# Crystals that contain aluminium, formation energy and band gap

Here are 12 crystals that contain aluminium. Their formation energy and band gap were calculated with PBEsol in Quantum ESPRESSO. Mean atomic mass comes straight from the formula, not from the calculations.

```
crystal        structure  formation energy (eV/atom)  band gap (eV)  mean atomic mass (u)
ZnAlFe2Co4        P4/mmm                     -0.1451          0.000                 54.97
Al6Co2NiCuPt2       Pmm2                     -0.6526          0.000                 66.01
Al8SbAs2P5           R3m                     -0.4510          0.000                 40.15
V3Al3N8               R3                     -0.9052          0.264                 24.70
Al6Sb2AsP3            Pm                     -0.3508          0.595                 47.77
AlGa4N5             R-3m                     -0.4310          1.094                 37.59
Al2In2AsP3          Fmm2                     -0.3611          1.281                 56.43
YAl4InN6              Cm                     -1.1570          2.132                 32.97
Zn2Al2GaInO8        C2/m                     -2.1751          2.472                 35.52
ScZn2Al3O8            Cm                     -2.5548          2.516                 27.48
MgAl2GeN4            I-4                     -1.0642          2.977                 25.87
AlGa3O6              R-3                     -2.2192          3.303                 33.21
```

Split the table: the 3 crystals that contain oxygen average 2.764 eV in band gap, the others 0.927 eV. The band gap and the formation energy tend to move in opposite directions: larger band gap, lower formation energy. One exception is Al6Sb2AsP3. Its band gap is larger than that of Al6Co2NiCuPt2 (0.595 eV vs 0.000 eV), but its formation energy is higher (-0.3508 eV/atom vs -0.6526 eV/atom).